For 9 crystals of space group Cm that contain sulfur, the table gives the band gaps. These are calculated values, obtained with LDA in GPAW 26.7.0. We did not relax the structures with the same method: that step had already been done with PBE. We include the mean atomic mass for reference. It comes from the chemical formula, not from the calculations.

| crystal | mean atomic mass (u) | band gap (eV) |
|---|---|---|
| GeSnSb4S8 | 66.8 | 0.382 |
| Cu2AuAsSe3S | 83.5 | 0.000 |
| Zr4SN4O | 46.9 | 1.948 |
| Si4SN4O | 21.6 | 4.460 |
| Hf4SN4O | 81.8 | 2.846 |
| Ti4SN4O | 29.6 | 1.680 |
| Cd4HgTe3S2 | 109.7 | 0.000 |
| MgPb4Se2S3 | 110.7 | 0.553 |
| Zn2CdSe2S | 72.2 | 0.733 |

Consider the series Ti4SN4O 1.680 eV, Zr4SN4O 1.948 eV, Hf4SN4O 2.846 eV. Here one element is replaced by the next one down its group, and each time the band gap increases. As a rule of thumb, a larger band gap goes with a lower mean atomic mass in this table, with some exceptions. Hf4SN4O and GeSnSb4S8 go against this. Although Hf4SN4O has the larger band gap of the two (2.846 eV and 0.382 eV), its mean atomic mass of 81.8 u is higher than the 66.8 u of GeSnSb4S8. Calculations of this kind do not tell us whether all of these crystals can actually be made. Some of them exist only on paper.